The table lists the band gap and density of 7 crystals of space group R3, which we calculate with PBE in CP2K.

```
crystal	band gap (eV)	density (g/cm³)
Pt4Bi7Sb	0.000	12.35
CdCuSn2O6	0.000	6.60
TiAl2BiO6	0.000	6.30
Lu2GaInO6	2.398	8.15
BaTiFe2O6	0.933	5.34
MnAl3O6	0.000	4.21
CoNi3Si4	0.000	6.37
```

Of all entries, Pt4Bi7Sb has the highest density, at 12.35 g/cm³, and MnAl3O6 has the lowest, at 4.21 g/cm³. Sorting by the band gap leaves the density without any clear pattern.

Measured volumes are usually a little smaller than those from PBE, and measured densities correspondingly a little higher. Such calculations cannot settle whether each crystal here can be made, and a few of them exist only on paper.